Using VASP 6.6.1 with PBEsol, the linear thermal expansion coefficient at 300 K, static permittivity and Grüneisen parameter were calculated for 6 crystals that contain rhodium, and the table below presents them side by side.

| crystal | structure | linear thermal expansion at 300 K (×10⁻⁶/K) | static relative permittivity | Grüneisen parameter at 300 K |
|---|---|---|---|---|
| Al2Cu3RhO6 | C2/m | 5.6 | 10 | 0.99 |
| LiRhO2 | R-3m | 15.7 | 23 | 1.72 |
| Na2LiRh3O6 | C2/m | 15.2 | 19 | 1.79 |
| NaLi2Rh3O6 | C2/m | 16.0 | 23 | 1.80 |
| NaRhO2 | R-3m | 11.1 | 10 | 1.37 |
| AlCu3Rh2O6 | C2/m | 4.6 | 11 | 0.86 |

If we order the crystals by static permittivity, we see that those with a higher static permittivity mostly also have a larger linear thermal expansion coefficient at 300 K, though not in every case. AlCu3Rh2O6 and NaRhO2 run against this tendency. AlCu3Rh2O6 has the higher static permittivity (11 against 10), while its linear thermal expansion coefficient at 300 K of 4.6 ×10⁻⁶/K is smaller than the 11.1 ×10⁻⁶/K of NaRhO2.